## Computed values for elemental crystals: heat capacity at 300 K, longitudinal speed of sound and Grüneisen parameter

For 14 elemental crystals we have calculated the heat capacity at 300 K, longitudinal speed of sound and Grüneisen parameter with PBE, using VASP 6.6.1, and the results are collected in the following table.

| crystal | isobaric heat capacity at 300 K (J/(K·mol of atoms)) | longitudinal speed of sound (km/s) | Grüneisen parameter at 300 K |
|---|---|---|---|
| Au (fcc) | 26 | 3.00 | 3.40 |
| Ir (fcc) | 25 | 5.42 | 2.53 |
| Rh (fcc) | 25 | 6.17 | 2.34 |
| Os (hcp) | 24 | 5.84 | 2.23 |
| Ta (bcc) | 26 | 4.15 | 1.84 |
| W (bcc) | 24 | 5.16 | 1.72 |
| V (bcc) | 25 | 6.05 | 1.59 |
| Hf (hcp) | 25 | 3.71 | 1.24 |
| Zr (fcc) | 26 | 4.54 | 1.19 |
| Ca (fcc) | 26 | 4.26 | 1.10 |
| Zr (hcp) | 25 | 4.64 | 1.03 |
| Li (hcp) | 24 | 5.91 | 0.82 |
| C (diamond) | 6 | 17.93 | 0.78 |
| Si (diamond) | 20 | 8.70 | 0.48 |

The longitudinal speed of sound spans a range from 3.00 km/s for Au up to 17.93 km/s for C. Crystals with a higher longitudinal speed of sound tend to have a lower heat capacity at 300 K, though the rule is not without exceptions. Rh is an exception: its longitudinal speed of sound is higher than that of W (6.17 km/s against 5.16 km/s), yet its heat capacity at 300 K is higher, 25 J/(K·mol of atoms) against 24 J/(K·mol of atoms).